The table lists distance to the site's neighbours and change in volume per atom for 18 point defects in crystals that contain aluminium. We compute every value with PBEsol, running GPAW.

```
crystal,crystal structure,defect,mean distance to neighbours (Å),change in volume (%)
AlBP2,P-4m2,"Si-doped, cell of 32 atoms",2.07,0.096
AlIn5N6,P3m1,20% Sn,2.13,1.332
BaAl2O4,P6_322,25% Pb,2.18,8.031
AlInAsP,R3m,"Zn-doped, −1.5% biaxial strain in the (0001) plane, cell of 28 atoms",2.39,-0.481
Al2Ga2InAs5,R3m,"Si-doped, cell of 30 atoms",2.42,-0.027
AlGa2As3,P3m1,"Zn-doped, cell of 36 atoms",2.43,-0.298
BaAl9Fe2,P6/mmm,16.7% Cu,2.52,0.475
AlGa3In2As6,Pm,"Cd-doped, cell of 24 atoms",2.57,1.305
Al3NiCu,P-3m1,"Li-doped, cell of 30 atoms",2.59,0.491
AlRu,CsCl type,12.5% Sc,2.66,2.642
AlCu,P-1,20% Ag,2.66,5.266
Al3Co,Cu3Au type,25% Ni,2.68,0.705
Cr2Al,I4/mmm,11.1% Si,2.68,-1.087
TiAl4Cu,I4/mmm,"Zn-doped, cell of 24 atoms",2.68,0.833
GaAlAs2,Cm,"Te-doped, cell of 24 atoms",2.70,2.978
NbAlRu2,Heusler,"Pb-doped, cell of 32 atoms",2.73,1.603
Al5PtW2,P4/mmm,"Zn-doped, cell of 32 atoms",2.80,-0.241
AlCuTe2,R-3m,"Pb-doped, cell of 28 atoms",3.01,4.191
```

Of all these crystals, Si-doped AlBP2 shows the smallest distance to the site's neighbours at 2.07 Å, while Pb-doped AlCuTe2 reaches 3.01 Å, the largest distance to the site's neighbours here. We find no clear link between change in volume per atom and distance to the site's neighbours across this table.